Here are 8 sheets that contain germanium with their ionisation energy and electron affinity. These values come from LDA calculations run in GPAW. The crystal structures were relaxed beforehand with PBE+D3(BJ), not with the method used for these values.

| crystal | form | ionisation energy (eV) | electron affinity (eV) |
|---|---|---|---|
| GeAsSe | 2 layers | 5.79 | 4.26 |
| ZrGeTe4 | single layer | 4.86 | 4.30 |
| GeP | 3 layers | 4.98 | 4.52 |
| ScGeSbSe4 | turned 180°, Se over Sb | 5.21 | 5.11 |
| GeSn2Se6 | single layer | 5.81 | 5.50 |
| GeSnSe4 | 2 layers | 5.73 | 5.65 |
| GeSnS4 | 3 layers | 6.49 | 5.74 |
| GeSnSe2S2 | 2 layers | 6.01 | 5.91 |

Of all the entries, ZrGeTe4 has the lowest ionisation energy (4.86 eV), while GeSnS4 has the highest (6.49 eV). Electron affinity and ionisation energy broadly move in the same direction in this set: a larger electron affinity tends to come with a higher ionisation energy. Compare GeP with GeAsSe. Although GeP has the larger electron affinity, 4.52 eV against 4.26 eV, its ionisation energy of 4.98 eV is lower than that of GeAsSe, 5.79 eV. The mean ionisation energy is 6.01 eV for the 4 crystals that contain tin and 5.21 eV for all the others.